### Data on crystals that contain lanthanum: volume per atom and maximum zone-centre phonon frequency without LO shift

Listed here are 12 crystals that contain lanthanum with their volume per atom and maximum zone-centre phonon frequency without LO shift. All values were calculated with MACE-MPA-0 in MACE 0.3.16.

| crystal | structure | volume per atom (Å³) | max. phonon at Γ, no LO shift (cm⁻¹) |
|---|---|---|---|
| Ba3LaBi2 | Immm | 42.49 | 84 |
| La2SnPbS6 | I4/m | 25.78 | 350 |
| LaY3P4 | I4/mmm | 24.04 | 269 |
| LaTeO | Cmce | 23.32 | 407 |
| La2CuAgSi2 | P-6m2 | 22.93 | 261 |
| La4Mn3RuSi4 | Pmm2 | 21.19 | 289 |
| LaTiS2N | I2_12_12_1 | 18.18 | 597 |
| La2YAlO6 | Amm2 | 14.51 | 698 |
| La2LuScO6 | P4/mmm | 14.30 | 755 |
| La2YAlO6 | P4/mmm | 13.65 | 795 |
| NaLaSn2O6 | Pmm2 | 13.62 | 725 |
| LaMgAlO4 | Aem2 | 13.61 | 754 |

Across the table, maximum zone-centre phonon frequency without LO shift and volume per atom tend to move in opposite directions: where the maximum zone-centre phonon frequency without LO shift is higher, the volume per atom is mostly smaller. This does not hold for La2SnPbS6 and La2CuAgSi2. The maximum zone-centre phonon frequency without LO shift of La2SnPbS6 is higher (350 cm⁻¹ against 261 cm⁻¹), while its volume per atom is larger (25.78 Å³ against 22.93 Å³).

The volume per atom ranges from 13.61 Å³ for LaMgAlO4 to 42.49 Å³ for Ba3LaBi2. Taking only the 6 crystals that contain oxygen, the mean volume per atom comes to 15.50 Å³. The remaining crystals give 25.77 Å³.

Calculations of this kind do not show whether all of these crystals can be made. Some of them exist only on paper.